**Computed volume per atom and formation energy for crystals that contain tungsten**

With PBE in VASP, the volume per atom and formation energy were calculated for 10 crystals that contain tungsten. The table collects the results. Of the listed quantities, only the mean atomic mass is not a calculated result, since the formula fixes it.

```
crystal,structure,volume per atom (Å³),mean atomic mass (u),formation energy (eV/atom)
RuW3N4,P3m1,11.781,89,0.0435
NbW2Mo2,C2/m,16.340,130,-0.0580
WMoSi2Ge2,Cm,14.517,80,-0.2015
ZrTi2WSi4,Pmm2,15.889,60,-0.3567
W3MoSi8,Immm,13.658,73,-0.3766
Nb4WC5,R-3m,11.096,62,-0.4583
Hf2TiWN4,P2/m,10.786,81,-1.2918
CrW3O12,Pmmm,13.576,50,-1.8892
HfWO4,I-4m2,12.782,71,-2.5017
HfWO5,Pmn2_1,14.527,63,-2.6518
```

Of all entries, NbW2Mo2 has the largest volume per atom (16.340 Å³) and Hf2TiWN4 the smallest (10.786 Å³). Knowing the formation energy of a crystal here says little about its volume per atom.

Some of these crystals exist only on paper. The calculations do not tell whether all of them can be made.